## Table of change in volume per atom and distance to the site's neighbours for point defects in crystals that contain sulfur

The change in volume per atom and distance to the site's neighbours shown here for 15 point defects in crystals that contain sulfur come from MACE-MPA-0 calculations run in MACE.

```json
[
  {"crystal": "Ti4SN4O", "crystal structure": "Cm", "defect": "C-doped, cell of 30 atoms", "change in volume (%)": -0.483, "mean distance to neighbours (Å)": 1.9448},
  {"crystal": "AlAgSeS", "crystal structure": "R3m", "defect": "14.3% Zn, +3% biaxial strain in the (0001) plane", "change in volume (%)": 1.423, "mean distance to neighbours (Å)": 2.2621},
  {"crystal": "Hg3SeSBr2", "crystal structure": "C2", "defect": "16.7% Al", "change in volume (%)": 11.313, "mean distance to neighbours (Å)": 2.2872},
  {"crystal": "Zn8Se3S5", "crystal structure": "P3m1", "defect": "6.67% P", "change in volume (%)": 0.371, "mean distance to neighbours (Å)": 2.3208},
  {"crystal": "ZnIn2S4", "crystal structure": "I4_1/amd", "defect": "Ga-doped, cell of 28 atoms", "change in volume (%)": 0.292, "mean distance to neighbours (Å)": 2.3692},
  {"crystal": "Cu2ZnSnS4", "crystal structure": "I-42m", "defect": "Hf-doped, cell of 32 atoms", "change in volume (%)": -0.098, "mean distance to neighbours (Å)": 2.4215},
  {"crystal": "Zn2Cd2SeS3", "crystal structure": "P3m1", "defect": "8.33% P", "change in volume (%)": 0.453, "mean distance to neighbours (Å)": 2.4304},
  {"crystal": "MgZn5S6", "crystal structure": "P3m1", "defect": "20% Ga", "change in volume (%)": 2.379, "mean distance to neighbours (Å)": 2.4558},
  {"crystal": "Zn8SeS7", "crystal structure": "P3m1", "defect": "12.5% Li", "change in volume (%)": 1.855, "mean distance to neighbours (Å)": 2.4994},
  {"crystal": "ZnS", "crystal structure": "P6_3mc", "defect": "Br-doped, cell of 32 atoms", "change in volume (%)": 1.059, "mean distance to neighbours (Å)": 2.6445},
  {"crystal": "LiNbS2", "crystal structure": "P6_3/mmc", "defect": "6.25% Br", "change in volume (%)": 1.010, "mean distance to neighbours (Å)": 2.6655},
  {"crystal": "Al2In2S5O", "crystal structure": "C2", "defect": "12.5% Sn", "change in volume (%)": 2.940, "mean distance to neighbours (Å)": 2.6863},
  {"crystal": "TiS", "crystal structure": "NiAs type", "defect": "Pb-doped, cell of 36 atoms", "change in volume (%)": 3.511, "mean distance to neighbours (Å)": 2.7098},
  {"crystal": "MgS", "crystal structure": "P6_3mc", "defect": "Br-doped, cell of 48 atoms", "change in volume (%)": 0.575, "mean distance to neighbours (Å)": 2.8210},
  {"crystal": "Ge2TeS", "crystal structure": "Pm", "defect": "12.5% Sb", "change in volume (%)": -0.858, "mean distance to neighbours (Å)": 2.8847}
]
```

The distance to the site's neighbours doesn't follow the change in volume per atom in any obvious pattern across this table. At 2.8847 Å, the distance to the site's neighbours of Ge2TeS with 12.5% Sb is the largest distance to the site's neighbours here. The smallest distance to the site's neighbours is that of C-doped Ti4SN4O, at 1.9448 Å.